Crystals of space group I-42m compared by band gap and electronic permittivity

We calculated the band gap and electronic permittivity for 11 crystals of space group I-42m with r2SCAN in the unnamed plane-wave code, and the results are listed below. Calculations of this kind say nothing about whether each of these crystals can be made, and some of them exist only on paper.

```
crystal,band gap (eV),electronic relative permittivity
BeAl2SiAs4,1.509,8.941
Mg2AlCuTe4,1.940,6.484
Be2InCuS4,2.060,6.115
Zn2GaAgS4,2.034,5.850
Al2CuAgS4,1.822,5.648
ZnGa2GeN4,2.093,5.565
ZnCd3S4,1.731,5.509
SrLi2SnS4,2.980,4.654
BaNa2SiS4,3.346,3.953
K2NaSbS4,2.662,3.868
Na3NbO8,3.245,2.754
```

The band gap runs from 1.509 eV for BeAl2SiAs4 up to 3.346 eV for BaNa2SiS4. As a general tendency, the electronic permittivity is lower where the band gap is larger. Be2InCuS4 and ZnCd3S4 go against this. With 2.060 eV, Be2InCuS4 has the larger band gap (for ZnCd3S4 it is 1.731 eV), but the electronic permittivity of Be2InCuS4, 6.115, is higher than that of ZnCd3S4, 5.509. The 3 crystals that contain sodium have a mean band gap of 3.084 eV. For the others, the mean is 2.021 eV.